**Calculated density of states near the Fermi level and net spin moment per atom of crystals of four elements**

Using SIESTA 5.4.2 with optB88-vdW, the density of states near the Fermi level and net spin moment per atom were calculated for 15 crystals of four elements, and the results are collected below. Prior to these calculations, all structures were relaxed using PBEsol.

```
crystal,structure,DOS within 0.2 eV of the Fermi level (states/eV per atom),net moment per atom (μB)
VRuBi2O6,P4/mmm,0.6,0.1
Al4CoNiPt2,I4mm,0.4,0.1
Ca3TiAs2C,P-6m2,0.6,0.2
Ba2CoHgO4,P4/mmm,0.4,0.2
SrRu2PbO6,I-42m,0.6,0.3
La2MnSiO6,P4/mmm,0.2,0.3
MnNiPd2O4,P2/m,0.5,0.5
AlCo4Ni2Pt,R-3m,1.4,0.8
Mn2CoRuGe2,P-6m2,0.7,0.9
Mn2Ni4HgSi,R-3m,0.6,1.0
Mn2CdNi4Si,R-3m,0.6,1.0
Mn2CoIrGe2,P-6m2,0.7,1.0
Fe2Ni4PdPt,Pmm2,0.8,1.2
MnFeCo3Ni3,P4mm,1.2,1.3
MnFe2Ni4Pt,Pmm2,1.0,1.4
```

Density of states near the Fermi level and net spin moment per atom broadly go together in this set, with a higher density of states near the Fermi level usually matched by a larger net spin moment per atom. VRuBi2O6 and La2MnSiO6 run against this tendency. The density of states near the Fermi level of VRuBi2O6 is higher (0.6 states/eV per atom against 0.2 states/eV per atom), yet its net spin moment per atom is smaller (0.1 μB against 0.3 μB). Of the crystals listed, 3 contain iron. Their mean density of states near the Fermi level is 1.0 states/eV per atom, while that of the others is 0.6 states/eV per atom. The density of states near the Fermi level ranges from 0.2 states/eV per atom for La2MnSiO6 to 1.4 states/eV per atom for AlCo4Ni2Pt.